## Calculated surface energy, ionisation energy and band gap of films with (001) faces that contain fluorine

Calculations with PBEsol in Quantum ESPRESSO 7.5 provided the surface energy, ionisation energy and band gap for the 9 films with (001) faces that contain fluorine in the following table.

```
crystal	crystal structure	film	surface energy (J/m²)	ionisation energy (eV)	band gap (eV)
KSbF6(001)	Fm-3m	9.0 Å	0.1	9.74	5.43
MnF2(001)	rutile	6.6 Å	0.6	4.64	1.66
Li4NF(001)	I4_1/a	7.4 Å	0.8	2.49	0.96
SrGeF6(001)	Fm-3m	12.6 Å	0.3	8.82	5.81
KF(001)	rock salt	16.0 Å	0.2	6.06	5.31
Li2PtF6(001)	P4_2/mnm	18.3 Å	0.3	6.90	2.31
SnF2(001)	P2_12_12_1	16.3 Å	0.2	5.65	3.33
NaPF6(001)	Fm-3m	3.9 Å	0.1	9.13	7.18
AgF(001)	rock salt	4.9 Å	0.3	5.86	0.18
```

- Where the band gap is larger, the ionisation energy is in most cases higher too.
- One case against the tendency: MnF2(001), with a larger band gap than AgF(001) (1.66 eV against 0.18 eV), has an ionisation energy of 4.64 eV, which is lower than the 5.86 eV of AgF(001).
- Of all entries, NaPF6(001) has the largest band gap (7.18 eV) and AgF(001) the smallest (0.18 eV).